For this part of the work we calculated the maximum zone-centre phonon frequency without LO shift, mean nearest-neighbour distance and minimum optical phonon frequency of 8 crystals of space group P-4m2, using MACE-MPA-0 as implemented in MACE, and the results are collected in the table below.

| crystal | max. phonon at Γ, no LO shift (cm⁻¹) | mean nearest-neighbour distance (Å) | min. optical phonon at Γ (cm⁻¹) |
|---|---|---|---|
| FeCo3Ni3Pt | 236.05 | 2.51 | 117.23 |
| HfSnS4 | 301.59 | 2.50 | 49.53 |
| Mg4Te3Se | 274.05 | 2.74 | 43.75 |
| GaIn5As6 | 225.11 | 2.64 | 39.32 |
| Ni3Ag3Sn2 | 179.21 | 2.71 | 26.42 |
| YTaS4 | 313.92 | 2.63 | -26.01 |
| Zr2HfNbO8 | 645.70 | 2.07 | -70.96 |
| ScNbO4 | 612.56 | 2.03 | -130.42 |

On the whole, crystals with a larger mean nearest-neighbour distance tend to have a lower maximum zone-centre phonon frequency without LO shift, although the trend is not without exceptions. The comparison between Mg4Te3Se and GaIn5As6 runs the other way. Although the mean nearest-neighbour distance of Mg4Te3Se is larger, at 2.74 Å against 2.64 Å, its maximum zone-centre phonon frequency without LO shift is higher, at 274.05 cm⁻¹ against 225.11 cm⁻¹.

For the phonon frequencies collected here, a negative number marks an imaginary frequency. When one appears, the structure in this form is not a stable one.